# Summary of substitution energy, distance to the site's neighbours and change in volume per atom in germanium-doped crystals

Using the unnamed code with HSE06, we computed the substitution energy, distance to the site's neighbours and change in volume per atom of 7 germanium-doped crystals. The table summarizes the results.

| crystal | crystal structure | defect | substitution energy (eV) | mean distance to neighbours (Å) | change in volume (%) |
|---|---|---|---|---|---|
| MgSiN2 | Pna2_1 | Ge-doped, cell of 32 atoms | 7.008 | 2.222 | 6.14 |
| GaAgTe2 | I-42d | Ge-doped, cell of 32 atoms | 1.688 | 2.746 | 0.89 |
| Ti8C5 | R-3m | Ge-doped, cell of 26 atoms | 4.539 | 2.330 | 4.53 |
| AlP | NiAs type | Ge-doped, cell of 72 atoms | 1.576 | 2.532 | 0.26 |
| Ti5Al2C3 | R-3m | Ge-doped, cell of 40 atoms | −0.526 | 2.947 | −0.56 |
| Ta2GaC | P6_3/mmc | Ge-doped, cell of 32 atoms | 5.170 | 2.380 | 3.67 |
| GaTe | rock salt | Ge-doped, cell of 54 atoms | 0.532 | 2.942 | 0.19 |

Crystals with a higher substitution energy tend to have a larger change in volume per atom as well. Despite a substitution energy of 5.170 eV, higher than the 4.539 eV of Ge-doped Ti8C5, Ge-doped Ta2GaC has a change in volume per atom of 3.67 %, which is smaller than the 4.53 % of Ge-doped Ti8C5. The largest change in volume per atom in the table belongs to Ge-doped MgSiN2 (6.14 %), the smallest to Ge-doped Ti5Al2C3 (−0.56 %).